### Results for crystals of space group R-3m that contain indium: densities of states near the Fermi level

This table gives the densities of states near the Fermi level of 8 crystals of space group R-3m that contain indium as calculated with PBEsol in SIESTA. Mean atomic masses were worked out from the formulas and do not depend on the method of calculation.

\begin{tabular}{lrr}
\hline
crystal & DOS within 0.2 eV of the Fermi level (states/eV per atom) & mean atomic mass (u) \\
\hline
InCu3O2 & 0.087 & 56.2 \\
InAgS2 & 0.205 & 71.7 \\
AlInTe2 & 0.242 & 99.3 \\
Li4InCuSn2 & 0.313 & 55.4 \\
InCd2N & 0.419 & 88.4 \\
GaInTe2 & 0.428 & 109.9 \\
In2SbP & 0.472 & 95.6 \\
In & 0.508 & 114.8 \\
\hline
\end{tabular}

The mean atomic mass and the density of states near the Fermi level move mostly in the same direction: a higher mean atomic mass usually goes with a higher density of states near the Fermi level. The tendency does not hold for InAgS2 compared with Li4InCuSn2. With 71.7 u its mean atomic mass is higher than the 55.4 u of Li4InCuSn2, while its density of states near the Fermi level of 0.205 states/eV per atom is lower than 0.313 states/eV per atom. Another case of this kind involves AlInTe2 and InCd2N. Although AlInTe2 has the higher mean atomic mass of the two, 99.3 u compared with 88.4 u, its density of states near the Fermi level of 0.242 states/eV per atom is lower than the value of 0.419 states/eV per atom found for InCd2N. InCu3O2 and Li4InCuSn2 have nearly the same mean atomic mass, 56.2 u and 55.4 u, but clearly different density of states near the Fermi level: 0.087 states/eV per atom against 0.313 states/eV per atom. The highest density of states near the Fermi level in this set belongs to In (0.508 states/eV per atom) and the lowest to InCu3O2 (0.087 states/eV per atom).